### Computed mean nearest-neighbour distance and density of states near the Fermi level for crystals that contain ruthenium

In this section I turn to 13 crystals that contain ruthenium. Their mean nearest-neighbour distance and density of states near the Fermi level, as listed below, come from calculations with PBE that I carried out in SIESTA 5.4.2. The column of mean atomic masses stands apart from the others: its values follow from the composition alone.

<table>
<tr><th>crystal</th><th>mean nearest-neighbour distance (Å)</th><th>DOS within 0.2 eV of the Fermi level (states/eV per atom)</th><th>mean atomic mass (u)</th></tr>
<tr><td>Cr2FeRuN (P4/mmm)</td><td>2.0372</td><td>1.24</td><td>54.98</td></tr>
<tr><td>TiRuBi2O6 (Pmm2)</td><td>2.0334</td><td>0.37</td><td>66.29</td></tr>
<tr><td>PtRu2 (CdI2 type)</td><td>2.6385</td><td>1.09</td><td>132.41</td></tr>
<tr><td>LaRu2P2 (I4/mmm)</td><td>2.5322</td><td>0.52</td><td>80.60</td></tr>
<tr><td>ZrRuSi (P-62m)</td><td>2.5926</td><td>0.46</td><td>73.46</td></tr>
<tr><td>GaRu (Pnma)</td><td>2.5467</td><td>1.16</td><td>85.40</td></tr>
<tr><td>NiRuSiGe (Pm)</td><td>2.3876</td><td>0.40</td><td>65.12</td></tr>
<tr><td>ZrPtRuSi2 (I-4m2)</td><td>2.4945</td><td>0.39</td><td>88.71</td></tr>
<tr><td>CoPdRuSi6 (I4mm)</td><td>2.3946</td><td>0.41</td><td>48.33</td></tr>
<tr><td>NbRu2 (I4/mmm)</td><td>2.6613</td><td>0.94</td><td>98.35</td></tr>
<tr><td>Pd2Ru2Si3Ge (Pm)</td><td>2.4490</td><td>0.31</td><td>71.48</td></tr>
<tr><td>Al2Ni2CuRu (P-4m2)</td><td>2.4238</td><td>0.90</td><td>55.99</td></tr>
<tr><td>TiCuRuW (P4mm)</td><td>2.6111</td><td>0.48</td><td>99.08</td></tr>
</table>

No crystal in the table exceeds NbRu2 in mean nearest-neighbour distance (2.6613 Å), and none falls below TiRuBi2O6 (2.0334 Å). A larger mean nearest-neighbour distance goes, in most cases, with a higher mean atomic mass. A counterexample: ZrRuSi (mean nearest-neighbour distance 2.5926 Å, mean atomic mass 73.46 u) and ZrPtRuSi2 (mean nearest-neighbour distance 2.4945 Å, mean atomic mass 88.71 u). The mean nearest-neighbour distance of ZrRuSi is larger, yet its mean atomic mass is lower.